Calculated density and volume per atom of crystals that contain zirconium

We calculated the density and volume per atom of 6 crystals that contain zirconium with CHGNet 0.3.0 in the chgnet package, and the table summarizes the results. No calculation was needed for the mean atomic mass, since it follows from the formula.

| crystal | structure | mean atomic mass (u) | density (g/cm³) | volume per atom (Å³) |
|---|---|---|---|---|
| SrZrAl2O6 | Imm2 | 33 | 5.122 | 10.7 |
| ZrC2 | P6/mmm | 38 | 6.432 | 9.9 |
| ZrTiS4 | P4/nbm | 45 | 3.777 | 19.6 |
| ZrSnO4 | Pmn2_1 | 46 | 5.832 | 13.0 |
| ZrHf3O8 | P-42m | 63 | 9.136 | 11.4 |
| PbZrO3 | Pnma | 69 | 7.878 | 14.6 |

The density ranges from 3.777 g/cm³ for ZrTiS4 to 9.136 g/cm³ for ZrHf3O8. Crystals with a higher density mostly have a higher mean atomic mass as well, though this is a tendency and not a strict rule.

Compare SrZrAl2O6 with ZrTiS4. Although SrZrAl2O6 has the higher density (5.122 g/cm³ versus 3.777 g/cm³), its mean atomic mass of 33 u is lower than the 45 u of ZrTiS4. Even though its atoms are heavier, ZrTiS4 ends up less dense than SrZrAl2O6. The reason is that each atom in ZrTiS4 takes up more room, 19.6 Å³ compared with 10.7 Å³.